All values of maximum atomic spin moment and maximum gap near the Fermi level in this table come from vdW-DF2 calculations performed with SIESTA on 14 point defects in crystals that contain oxygen. The geometries used here come from an earlier relaxation with PBEsol.

| crystal | crystal structure | defect | max. spin moment of an atom (μB) | max. gap near the Fermi level (eV) |
|---|---|---|---|---|
| NiO | R-3m | Ni vacancy, cell of 27 atoms | 1.3 | 0.5 |
| BaZrO3 | cubic perovskite | 8.33% N | 0.7 | 2.4 |
| Ta2O5 | Cmmm | Mo-doped, cell of 28 atoms | 0.7 | 1.4 |
| ZrO2 | P4_2/nmc | 25% Ta | 0.6 | 3.7 |
| Mg2SiGeO6 | R3 | Ge vacancy, cell of 39 atoms | 0.6 | 3.7 |
| CdSnO3 | Pnma | Cu-doped, cell of 40 atoms | 0.6 | 0.4 |
| Mg2TiO4 | spinel | 12.5% Cl | 0.5 | 2.8 |
| AlBO3 | R-3c | Ge-doped, cell of 40 atoms | 0.4 | 3.4 |
| Sc2SnPbO6 | R3 | Ti-doped, cell of 30 atoms | 0.3 | 0.9 |
| Zn4SiGeO8 | I-4 | Zn vacancy, cell of 27 atoms | 0.3 | 2.6 |
| ScGa2InO6 | R3 | Pb-doped, cell of 40 atoms | 0.2 | 1.5 |
| Si2GeO6 | C2 | Ga-doped, cell of 36 atoms | 0.2 | 4.3 |
| BaO2 | I4/mmm | Na-doped, cell of 24 atoms | 0.1 | 2.6 |
| Ca6PtO8 | Fm-3m | O vacancy (6-fold site), cell of 29 atoms | 0.0 | 1.7 |

Comparing the maximum atomic spin moment with the maximum gap near the Fermi level across the table reveals no systematic trend. Averaged over the 3 entries that contain germanium, the maximum gap near the Fermi level is 3.5 eV, whereas the remaining crystals average 1.9 eV. The smallest maximum gap near the Fermi level is found for Cu-doped CdSnO3 (0.4 eV), the largest maximum gap near the Fermi level for Ga-doped Si2GeO6 (4.3 eV).